Bulk modulus and longitudinal speed of sound of crystals of space group P-3m1

In the table that follows, each of 17 crystals of space group P-3m1 is listed with its bulk modulus and longitudinal speed of sound, as calculated in MACE 0.3.16 with MACE-MPA-0.

```
crystal     bulk modulus (GPa)  longitudinal speed of sound (km/s)
Zr3HfCr2N6              202.34                               6.667
Hf4Ru2BN                144.85                               4.134
Ta2NbSiC2               179.40                               5.002
Zr3CN2                  258.67                               8.258
HfMoP2                  194.55                               6.172
Th3HfPd12               157.05                               4.383
SnPb2Se3                 44.51                               3.161
GaIn2SbAs2               56.57                               3.554
Ti5NbN6                 257.22                               8.869
Al3CoIr2                227.18                               5.754
VCrAs2                   77.90                               4.843
SrSi2Ge2                 45.96                               3.930
K2BaS2                   24.23                               3.814
Sc2GaInO6               147.79                               6.457
ScIn2Cu3O6              117.11                               5.409
Hf2GeO6                 232.00                               6.191
Ni2RuSi6                156.22                               6.226
```

- If we order the crystals by bulk modulus, the longitudinal speed of sound mostly increases along the list, so a higher bulk modulus tends to come with a higher longitudinal speed of sound.
- Al3CoIr2 and Sc2GaInO6 go against this tendency. Al3CoIr2 has the higher bulk modulus (227.18 GPa against 147.79 GPa), yet its longitudinal speed of sound is lower: 5.754 km/s against 6.457 km/s.
- The bulk modulus is highest for Zr3CN2, at 258.67 GPa, and lowest for K2BaS2, at 24.23 GPa.
- For the 4 crystals that contain nitrogen, the bulk modulus averages 215.77 GPa, whereas the remaining crystals have a mean of 127.73 GPa.

These results say nothing about whether each crystal can be made in practice, and a few of them exist so far only on paper.